### Density of states near the Fermi level and lattice parameter a: crystals of space group P-6 that contain silicon

Here are 10 crystals of space group P-6 that contain silicon. The density of states near the Fermi level and lattice parameter a in each row come from r2SCAN calculations run in VASP 6.6.1.

| crystal | DOS within 0.2 eV of the Fermi level (states/eV per atom) | a (Å) |
|---|---|---|
| Pt6Si2Pb | 0.187 | 6.7961 |
| Pd3Pt3Si2Ge | 0.190 | 6.4784 |
| Pt6Si2Ge | 0.191 | 6.5347 |
| Pt6SiGe2 | 0.194 | 6.6434 |
| Pd6SiGe2 | 0.203 | 6.6021 |
| TiPt6Si2 | 0.208 | 6.6781 |
| Ni3Pd3Si2Ge | 0.249 | 6.1458 |
| Ti3Co3Si2Ge | 0.684 | 6.0369 |
| Ti3Co3SiGe2 | 0.699 | 6.0538 |
| Ir6Si2Ge | 0.931 | 6.2988 |

The lattice parameter a ranges from 6.0369 Å for Ti3Co3Si2Ge up to 6.7961 Å for Pt6Si2Pb. Crystals with a larger lattice parameter a mostly have a lower density of states near the Fermi level. Pd3Pt3Si2Ge and TiPt6Si2 are one counterexample. The lattice parameter a of TiPt6Si2 (6.6781 Å) is larger than that of Pd3Pt3Si2Ge (6.4784 Å), but the density of states near the Fermi level of TiPt6Si2 (0.208 states/eV per atom) is higher than that of Pd3Pt3Si2Ge (0.190 states/eV per atom).